# Results for crystals that contain bismuth: band gaps

For 7 crystals that contain bismuth, the band gaps were calculated with LDA using VASP, and the results are given below. Before these calculations, the structures had been relaxed with PBE. The mean atomic mass was not a result of the calculations. It followed directly from the formula.

| crystal | band gap (eV) | mean atomic mass (u) |
|---|---|---|
| Au3Bi2PS6 (P-3m1) | 0.00 | 103 |
| Mn2Bi2Se2O3 (I4/mmm) | 0.00 | 82 |
| AlB3Bi2As2 (Cm) | 0.00 | 78 |
| LiGe2BiO6 (P4/mmm) | 0.41 | 46 |
| LiZr2BiO6 (P4/mmm) | 1.75 | 49 |
| LiHf2BiO6 (P4/mmm) | 1.82 | 67 |
| LiTi2BiO6 (P4/mmm) | 1.89 | 41 |

For LiTi2BiO6 1.89 eV, LiZr2BiO6 1.75 eV, LiHf2BiO6 1.82 eV, in which one element moved down its group, the band gap did not follow a single direction. A larger band gap generally went together with a lower mean atomic mass. Against this tendency, the mean atomic mass of LiHf2BiO6 (67 u) was higher than that of LiGe2BiO6 (46 u), even though its band gap was larger (1.82 eV against 0.41 eV). The 4 crystals that contain lithium had a mean band gap of 1.47 eV, the others one of 0.00 eV.

Band gaps calculated with LDA are usually smaller than measured ones.